This entry records densities of states near the Fermi level of 18 crystals of space group Pm. The values were calculated with LAK, using VASP 6.6.1. Relaxation of the structures had been done with PBE, ahead of the calculations listed here. The mean atomic mass needed no calculation beyond the formula.

| crystal | mean atomic mass (u) | DOS within 0.2 eV of the Fermi level (states/eV per atom) |
|---|---|---|
| Ni4Si3Ge | 48.96 | 0.25 |
| CoNi3Si3Ge | 48.99 | 0.27 |
| NaLiMn2Se4 | 56.96 | 0.35 |
| HfTiCo3Si3Ge | 62.23 | 0.61 |
| Ga4SbAs2N | 70.56 | 0.08 |
| Ge6SnC | 70.81 | 0.15 |
| HfTi2WSi4 | 71.30 | 0.47 |
| Pd4Si3Ge | 72.82 | 0.24 |
| Si3GeSn4 | 78.97 | 0.04 |
| Zr2HfWSi4 | 82.14 | 0.43 |
| HfNb2WSi4 | 82.56 | 0.46 |
| Ni2Pt2Si3Ge | 83.05 | 0.31 |
| GaInSbP | 84.32 | 0.03 |
| Ni3Ag3Sn2 | 92.14 | 0.51 |
| NiPtIr2Si4 | 93.82 | 0.15 |
| PdPtIr2Si4 | 99.78 | 0.13 |
| CoPt3Si3Ge | 100.13 | 0.28 |
| Pt4Si3Ge | 117.15 | 0.23 |

Of the crystals listed, HfTiCo3Si3Ge had the highest density of states near the Fermi level, 0.61 states/eV per atom, and GaInSbP the lowest density of states near the Fermi level, 0.03 states/eV per atom. Sorting by density of states near the Fermi level gave no clear order in mean atomic mass. Down the group (Ni4Si3Ge 0.25 states/eV per atom, Pd4Si3Ge 0.24 states/eV per atom, Pt4Si3Ge 0.23 states/eV per atom), the density of states near the Fermi level went down step by step. Averaged over the 4 crystals that contain hafnium, the density of states near the Fermi level was 0.49 states/eV per atom. For the rest it was 0.22 states/eV per atom.